For 20 films with (10-10) faces we calculated the electron affinity and band gap with HSE06@PBE, using GPAW 26.7.0, and the results are collected in the following table. The calculations start from structures that had already been relaxed with LDA.

| crystal | crystal structure | film | electron affinity (eV) | band gap (eV) |
|---|---|---|---|---|
| GaInO3(10-10) | P6_3/mmc | 8.6 Å | 4.46 | 2.863 |
| InP(10-10) | wurtzite | 10.7 Å | 3.69 | 1.806 |
| GaAs(10-10) | – | 10 Å, As at the surface | 3.55 | 1.692 |
| AlInS3(10-10) | P6_3/mmc | 10.2 Å | 4.36 | 2.010 |
| MgCd3O4(10-10) | – | 12 Å, Mg at the surface | 4.68 | 1.575 |
| Mg2ZnO3(10-10) | P-3m1 | 5.1 Å | 3.47 | 3.707 |
| ZnS(10-10) | P6_3mc | 7.5 Å | 3.60 | 2.193 |
| AlN(10-10) | wurtzite | 10.7 Å | 2.56 | 3.967 |
| MgS(10-10) | P6_3mc | 10.3 Å | 3.19 | 3.607 |
| SiC(10-10) | P6_3mc | 8.0 Å, H-capped | 1.87 | 3.785 |
| Cs2ZrF6(10-10) | P-3m1 | 10.7 Å | 0.53 | 8.494 |
| MgSn2Br6(10-10) | P-31m | 18.2 Å | 3.55 | 2.642 |
| Ga3As2P(10-10) | – | 10 Å, P at the surface | 3.60 | 1.946 |
| AlP(10-10) | wurtzite | 10.0 Å | 3.58 | 2.578 |
| K2BrCl(10-10) | R-3m | 6.4 Å | 1.40 | 4.678 |
| CdTe(10-10) | wurtzite | 7.9 Å | 3.47 | 2.148 |
| Al2GaInO6(10-10) | P-3m1 | 10.9 Å | 3.72 | 3.376 |
| Al4As3P(10-10) | – | 14 Å, P at the surface | 3.61 | 2.261 |
| AlAs(10-10) | – | 14 Å, As at the surface | 3.58 | 2.145 |
| GaP(10-10) | wurtzite | 9.9 Å | 3.53 | 2.095 |

- Cs2ZrF6(10-10) has the largest band gap here, 8.494 eV, while MgCd3O4(10-10) has the smallest band gap, 1.575 eV.
- On the whole, the band gap goes down as the electron affinity goes up: where the electron affinity is larger, the band gap tends to be smaller.
- GaInO3(10-10) and GaAs(10-10) go against this. Although GaInO3(10-10) has the larger electron affinity of the two, 4.46 eV against 3.55 eV, its band gap is larger, 2.863 eV against 1.692 eV.